## Calculated band gap, maximum zone-centre phonon frequency without LO shift and density for crystals that contain bromine

Here you will find 6 crystals that contain bromine, each with its band gap, maximum zone-centre phonon frequency without LO shift and density as calculated in SIESTA at the PBEsol+D3(BJ) level.

\begin{tabular}{lrrrr}
\hline
crystal & structure & band gap (eV) & max. phonon at Γ, no LO shift (cm⁻¹) & density (g/cm³) \\
\hline
Cd2AsBr & P3m1 & 0.00 & 208.4 & 5.390 \\
In2PBr & Pmn2\_1 & 0.57 & 320.8 & 5.576 \\
Ca2BrCl3 & P-6m2 & 4.15 & 304.9 & 2.212 \\
Zn2BrCl3 & P-6m2 & 0.71 & 297.1 & 3.568 \\
Cd2BrCl3 & P-6m2 & 0.84 & 307.5 & 3.822 \\
LiBiBr2Cl2 & Cmmm & 2.47 & 275.0 & 4.498 \\
\hline
\end{tabular}

The highest maximum zone-centre phonon frequency without LO shift belongs to In2PBr, and the lowest to Cd2AsBr. No clear link between the maximum zone-centre phonon frequency without LO shift and the band gap shows up in these results. Take Ca2BrCl3 and Cd2BrCl3: their maximum zone-centre phonon frequency without LO shift hardly differs (304.9 cm⁻¹ versus 307.5 cm⁻¹), yet their band gap is 4.15 eV and 0.84 eV.